Calculations with PBEsol, run in SIESTA 5.4.2, supply the electron affinity, minimum direct gap and ionisation energy of the 8 films that contain indium in the table. The crystal structures rest on a relaxation with LDA, carried out before the present calculations.

```
crystal              crystal structure                    film  electron affinity (eV)  minimum direct gap (eV)  ionisation energy (eV)
ScInO3(0001)                       R-3                  14.2 Å                   3.057                    3.130                     6.2
In3AsP2(11-20)                    P3m1                   4.2 Å                   3.524                    2.025                     5.2
Y2Ga5In3N10(11-20)                   –   8 Å, Y at the surface                   2.101                    1.376                     3.5
Al2Ga5In3N10(11-20)                  –  8 Å, Al at the surface                   4.280                    1.167                     5.4
Y2ScInN4(11-20)                   R-3m                   6.7 Å                   2.250                    1.102                     3.3
GaInN2(11-20)                        –  8 Å, In at the surface                   4.404                    0.867                     5.3
GaInSbAs(11-20)                   P3m1                   6.4 Å                   4.490                    0.813                     4.8
In4As3N(11-20)                     R3m                   6.1 Å                   4.305                    0.534                     4.7
```

Of all entries, ScInO3(0001) shows the largest minimum direct gap (3.130 eV), while In4As3N(11-20) shows the smallest (0.534 eV). On the whole, the electron affinity falls as the minimum direct gap rises: where the minimum direct gap is larger, the electron affinity is mostly smaller. One exception involves ScInO3(0001) and Y2Ga5In3N10(11-20). Although ScInO3(0001) has the larger minimum direct gap, with 3.130 eV against 1.376 eV, its electron affinity of 3.057 eV is larger than that of Y2Ga5In3N10(11-20), 2.101 eV. A mean minimum direct gap of 1.009 eV characterizes the 5 crystals that contain nitrogen, while the remaining crystals average 1.989 eV.